Calculations with VASP 6.6.1 at the PBE level have now been completed for 14 point defects in crystals that contain silicon, and the table gives their maximum atomic spin moment, distance to the site's neighbours and change in volume per atom.

| crystal | crystal structure | defect | max. spin moment of an atom (μB) | mean distance to neighbours (Å) | change in volume (%) |
|---|---|---|---|---|---|
| Si3SnO8 | C2/m | 12.5% N | 0.582 | 1.9118 | 1.60 |
| CoSi | P2_13 | 25% Al | 0.259 | 2.5721 | 2.77 |
| Si2N2O | Cmc2_1 | Se-doped, cell of 30 atoms | 0.230 | 2.3456 | 3.41 |
| Si2GeN4 | I-42d | 25% In | 0.167 | 2.0455 | 10.76 |
| Si3GeO8 | P1 | Ga-doped, cell of 24 atoms | 0.199 | 1.8387 | 2.33 |
| Mg2SiO4 | spinel | Al-doped, cell of 56 atoms | 0.078 | 1.8102 | 1.08 |
| OsSi | P2_13 | 12.5% Co | 0.753 | 2.3738 | −2.42 |
| SiGe3O8 | Cmmm | N-doped, cell of 24 atoms | 0.560 | 1.8990 | 0.95 |
| FeCo2Si | Heusler | In-doped, cell of 32 atoms | 2.826 | 2.5658 | 2.63 |
| GdRu2Si2 | I4/mmm | 25% Au | 6.782 | 2.5237 | 1.49 |
| SiO2 | P4_12_12 | 25% Ga | 0.151 | 1.8399 | 5.91 |
| SiGe5N8 | I-4 | 10% Ga | 0.070 | 1.9073 | 0.91 |
| YCo4Si | P-6m2 | 25% Bi | 1.512 | 2.5823 | 4.64 |
| Ni3Si | Cu3Au type | 4.17% Co | 0.214 | 2.4710 | −0.11 |

Among these crystals, GdRu2Si2 with 25% Au has the largest maximum atomic spin moment (6.782 μB) and SiGe5N8 with 10% Ga the smallest (0.070 μB). Where the distance to the site's neighbours is larger, the maximum atomic spin moment is usually larger too. For Ni3Si with 4.17% Co and Si3SnO8 with 12.5% N, things go the other way: Ni3Si with 4.17% Co leads in distance to the site's neighbours with 2.4710 Å against 1.9118 Å, but its maximum atomic spin moment is smaller, at 0.214 μB compared with 0.582 μB.